Surface energy and mean nearest-neighbour distance of films with (001) faces

For 6 films with (001) faces, we calculated the surface energy and mean nearest-neighbour distance with PET-OMAD-S in UPET, and the results are collected in the table below.

| crystal | crystal structure | film | surface energy (J/m²) | mean nearest-neighbour distance (Å) |
|---|---|---|---|---|
| VSi2(001) | Fddd | 8.3 Å | 2.2 | 2.44 |
| ZrPtSi(001) | Pnma | 11.4 Å | 2.4 | 2.55 |
| SiGeN2O(001) | P2_1 | 14.4 Å | 1.6 | 1.70 |
| CoGe(001) | P2_13 | 13.9 Å | 1.5 | 2.34 |
| ScN(001) | rock salt | 13.4 Å | 1.4 | 2.19 |
| Pt2Mo(001) | Immm | 12.4 Å | 2.4 | 2.69 |

Among the crystals listed, the largest mean nearest-neighbour distance is found for Pt2Mo(001), at 2.69 Å, while SiGeN2O(001) has the smallest, at 1.70 Å. With few exceptions, the mean nearest-neighbour distance is larger where the surface energy is higher. Exceptions do occur. SiGeN2O(001) has a higher surface energy than CoGe(001) (1.6 J/m² against 1.5 J/m²), yet its mean nearest-neighbour distance is smaller (1.70 Å against 2.34 Å).